Calculated values of density, formation energy and volume per atom: crystals that contain indium

The table lists the density, formation energy and volume per atom of 10 crystals that contain indium, calculated with PBE in VASP. Unlike the other columns, the mean atomic mass is fixed by the formula and was not calculated.

```
crystal      structure  density (g/cm³)  formation energy (eV/atom)  volume per atom (Å³)  mean atomic mass (u)
InB7As3P5           Cm             4.20                       -0.07                 14.10                    36
Al2GaInN4         Ama2             5.05                       -0.75                 12.11                    37
Li2InPb         P4/mmm             6.55                       -0.28                 21.29                    84
AlIn3Sb2P2          Cm             4.75                       -0.18                 29.56                    85
Zn2InAuSe4       I-42m             6.05                       -0.49                 26.02                    95
InCu3Ag2Sn2         Pm             8.38                        0.07                 18.79                    95
GaInTeSe          P2/m             6.12                       -0.30                 26.55                    98
Li2LuInI6        Fm-3m             3.62                       -0.93                 48.88                   107
In3Sb2As            Cm             5.37                       -0.15                 34.15                   110
In3Sb2As          Imm2             5.38                       -0.15                 34.12                   110
```

The largest volume per atom here belongs to Li2LuInI6 (48.88 Å³), and the smallest to Al2GaInN4 (12.11 Å³). On the whole, the volume per atom tends to be larger where the mean atomic mass is higher. Zn2InAuSe4 does not follow this pattern: its mean atomic mass is higher than that of AlIn3Sb2P2 (95 u against 85 u), yet its volume per atom is smaller (26.02 Å³ against 29.56 Å³).